Listed below are the Debye temperatures of 8 crystals of space group P6_3/mmc, as calculated using PBE and the CP2K 2026.2 code. Unlike the other columns, the mean atomic mass is determined by the formula alone and is not a result of the calculations.

| crystal | elastic Debye temperature (K) | mean atomic mass (u) |
|---|---|---|
| C | 2228.97 | 12.01 |
| Si | 629.87 | 28.09 |
| Sn | 197.28 | 118.71 |
| Hf2SN2 | 383.69 | 83.41 |
| LaMoGe3 | 357.90 | 90.55 |
| Ge | 330.41 | 72.63 |
| AlN | 924.84 | 20.49 |
| LaLuO3 | 372.46 | 72.38 |

For most of the crystals, a higher Debye temperature goes together with a lower mean atomic mass. One departure from the trend involves Hf2SN2 and Ge: Hf2SN2 has the higher Debye temperature of the two (383.69 K versus 330.41 K) but the higher mean atomic mass (83.41 u versus 72.63 u).